For 13 point defects in crystals that contain titanium we have calculated the defect formation energy, maximum gap near the Fermi level and maximum shift of a host atom with PBEsol, using the unnamed plane-wave code, and the results are collected in the following table.

| crystal | crystal structure | defect | defect formation energy (eV) | max. gap near the Fermi level (eV) | max. shift of a host atom (Å) |
|---|---|---|---|---|---|
| Zr2HfTiO8 | C222 | Hf-on-Zr antisite, cell of 36 atoms | −0.16 | 3.04 | 0.020 |
| ZrTiPb2O6 | Cm | Pb vacancy (site 1 of 2), cell of 29 atoms | 4.51 | 2.79 | 0.437 |
| TiSi2O6 | C222 | Si vacancy, cell of 35 atoms | 13.23 | 2.66 | 1.209 |
| La2Ti2O7 | Fd-3m | Ti vacancy, cell of 43 atoms | 15.90 | 2.60 | 0.325 |
| SrTiO3 | I4/mcm | O vacancy (6-fold site), cell of 39 atoms | 5.29 | 2.24 | 0.161 |
| TiO2 | I4_1/amd | Ti vacancy, cell of 29 atoms | 6.38 | 2.12 | 0.421 |
| TiSnPb2O6 | P4mm | Pb vacancy, cell of 39 atoms | 4.41 | 1.84 | 0.518 |
| TiSiN2O | Cc | O vacancy, cell of 39 atoms | 5.61 | 1.64 | 0.287 |
| PbTiO3 | P4mm | O vacancy (next to 2 Ti), +2% biaxial strain in the (001) plane, cell of 39 atoms | 4.76 | 1.38 | 0.174 |
| ZrTiGe2O8 | Immm | Ti-on-Zr antisite, cell of 48 atoms | 0.62 | 1.33 | 0.117 |
| HfTiPb2O6 | Pmm2 | Pb interstitial, cell of 31 atoms | 6.51 | 1.09 | 1.021 |
| Ti3GeO8 | C2/m | O vacancy (site 1 of 3), cell of 47 atoms | 3.94 | 1.08 | 0.301 |
| ZrTi2Pb3O9 | Cm | Ti vacancy (6-fold site), cell of 29 atoms | 12.13 | 0.73 | 1.168 |

Comparing the maximum gap near the Fermi level with the maximum shift of a host atom, we find no clear pattern connecting the two for these crystals. The energies listed are those of neutral defects, where atoms are exchanged with the pure elements.